### Density of states near the Fermi level, net spin moment per atom and work function of films that contain selenium

Below are the density of states near the Fermi level, net spin moment per atom and work function of 8 films that contain selenium. Each value was computed with r2SCAN in VASP. Before these calculations, the structures had been relaxed with a different method, PBEsol.

| crystal | crystal structure | film | DOS within 0.2 eV of the Fermi level (states/eV per atom) | net moment per atom (μB) | work function (eV) |
|---|---|---|---|---|---|
| Ba2TiMnSe5S(10-10) | – | 12 Å, S at the surface | 0.19 | 0.295 | 4.072 |
| Cr3Se4(001) | C2/m | 16.8 Å | 0.26 | 1.429 | 4.994 |
| Ba2TiMnTeSe5(10-10) | – | 12 Å, Te at the surface | 0.27 | 0.288 | 4.218 |
| Ba2TiMnSe6(10-10) | P-3m1 | 6.0 Å | 0.28 | 0.271 | 4.091 |
| V5Se2O8(100) | – | 11 Å, Se at the surface | 0.36 | 0.381 | 5.439 |
| CrCuSe2(11-20) | R3m | 5.5 Å | 0.36 | 0.750 | 5.180 |
| Cr5Se4O6(001) | – | 7 Å, Se at the surface | 0.41 | 0.757 | 5.115 |
| Ce2SeO2(0001) | – | 12 Å, Se at the surface | 0.55 | 0.400 | 5.689 |

In most of the table, where the work function is larger, the density of states near the Fermi level is higher as well. Compare Cr3Se4(001) (work function 4.994 eV, density of states near the Fermi level 0.26 states/eV per atom) with Ba2TiMnSe6(10-10) (work function 4.091 eV, density of states near the Fermi level 0.28 states/eV per atom). The work function is larger for Cr3Se4(001), but the density of states near the Fermi level is lower, contrary to the tendency.